### Calculated density and density of states near the Fermi level of crystals that contain vanadium

This step of the workflow collects the density and density of states near the Fermi level of 9 crystals that contain vanadium, each calculated with PBE using SIESTA.

```
crystal	structure	density (g/cm³)	DOS within 0.2 eV of the Fermi level (states/eV per atom)
Hf2TiVN4	P2/m	9.94	0.401
VMoN2	P-6m2	7.66	0.423
VMo3N4	P-3m1	8.33	0.445
HfTi2VSi4	Pmm2	5.89	0.564
ZrTi2V2N5	Cm	6.01	0.616
VO2	fluorite	5.11	0.673
VMoSe5	I4mm	3.51	0.730
Hf2VMoSi4	Pmmm	8.15	0.827
TiTaVC	R3m	8.71	1.007
```

The density ranges from 3.51 g/cm³ for VMoSe5 to 9.94 g/cm³ for Hf2TiVN4. Knowing the density of states near the Fermi level of a crystal in this set says little about its density.